Surface energy and mean nearest-neighbour distance for films that contain barium

For 13 films that contain barium, the surface energy and mean nearest-neighbour distance were calculated in GPAW 26.7.0 at the PBE level and are listed in the table.

```
crystal	crystal structure	film	surface energy (J/m²)	mean nearest-neighbour distance (Å)
BaScSiGe(010)	Amm2	6.4 Å	1.0	2.7369
Ba2LaTaO6(010)	C2/m	6.1 Å	0.9	2.1511
BaPtGe(001)	P2_13	13.7 Å	0.8	2.6877
BaAl2Si2(010)	Pnma	6.4 Å	0.8	2.6328
Ba3Al3SiGe2(10-10)	R32	6.6 Å	0.7	2.7978
BaZnPF(100)	P4/nmm	6.3 Å	0.6	2.4777
BaSrF4(100)	Pmn2_1	8.0 Å	0.4	2.4621
BaCaF4(11-20)	R-3m	6.3 Å	0.4	2.3929
BaCd2As2(10-11)	P-3m1	3.5 Å	0.4	2.8087
BaCeO2F2(11-20)	R3m	4.1 Å	0.4	2.2604
Ba2SO(11-20)	P3m1	6.9 Å	0.2	2.6045
Ba2ScAsC(11-20)	P-6m2	8.3 Å	0.2	2.7501
BaI2(010)	Pnma	8.2 Å	0.1	3.4382
```

The largest mean nearest-neighbour distance in the table belongs to BaI2(010) (3.4382 Å), the smallest to Ba2LaTaO6(010) (2.1511 Å). Knowing the surface energy of a crystal in this table says little about its mean nearest-neighbour distance.